## Calculated work function and mean nearest-neighbour distance of films with (11-20) faces that contain silver

For 8 films with (11-20) faces that contain silver, the work function and mean nearest-neighbour distance were calculated with PBE, using Quantum ESPRESSO 7.5. The values are collected below.

| crystal | crystal structure | film | work function (eV) | mean nearest-neighbour distance (Å) |
|---|---|---|---|---|
| Ag2F(11-20) | CdI2 type | 4.6 Å | 4.43 | 2.44 |
| In3NiAg(11-20) | P3m1 | 4.6 Å | 4.12 | 2.71 |
| AgAu(11-20) | WC type | 8.7 Å | 4.57 | 2.82 |
| InCuAgPd(11-20) | P3m1 | 9.1 Å | 4.13 | 2.60 |
| Zn3CuAg(11-20) | P3m1 | 4.2 Å | 4.01 | 2.54 |
| AlAg(11-20) | WC type | 7.4 Å | 4.19 | 2.71 |
| Cu5Ag2Pt7(11-20) | – | 10 Å, Ag at the surface | 4.64 | 2.66 |
| Al3CuAg(11-20) | P3m1 | 8.5 Å | 4.41 | 2.55 |

The work function ranges from 4.01 eV for Zn3CuAg(11-20) up to 4.64 eV for Cu5Ag2Pt7(11-20). There is no clear connection here between the work function and the mean nearest-neighbour distance.